Longitudinal speed of sound and transverse speed of sound for a set of crystals that contain nitrogen

This table gives longitudinal speed of sound and transverse speed of sound for 11 crystals that contain nitrogen. None of these values are measured. They come from LDA calculations carried out in CP2K.

| crystal | structure | longitudinal speed of sound (km/s) | transverse speed of sound (km/s) |
|---|---|---|---|
| B4P3N | P-43m | 12.03 | 7.8 |
| Sc3AlN4 | Pm-3m | 10.30 | 6.4 |
| GaAlN2 | R-3m | 9.24 | 5.6 |
| YN | rock salt | 7.68 | 4.7 |
| PNO | I2_12_12_1 | 6.68 | 4.4 |
| ScAlN2 | P-4m2 | 8.60 | 4.2 |
| Cr3GaN | Pm-3m | 7.81 | 4.2 |
| ZrMoN2 | P-6m2 | 7.81 | 4.1 |
| In3BN4 | P-43m | 6.49 | 3.5 |
| AsNO | I2_12_12_1 | 4.39 | 2.5 |
| AlInSbN | R3m | 4.42 | 2.1 |

Of all the crystals listed, B4P3N has the highest transverse speed of sound, at 7.8 km/s. The lowest value belongs to AlInSbN, at 2.1 km/s. The longitudinal speed of sound and the transverse speed of sound tend to go together in this table: a higher longitudinal speed of sound usually comes with a higher transverse speed of sound. ScAlN2 and YN go against this trend. ScAlN2 has the higher longitudinal speed of sound of the two (8.60 km/s against 7.68 km/s), yet its transverse speed of sound (4.2 km/s) is lower than that of YN (4.7 km/s).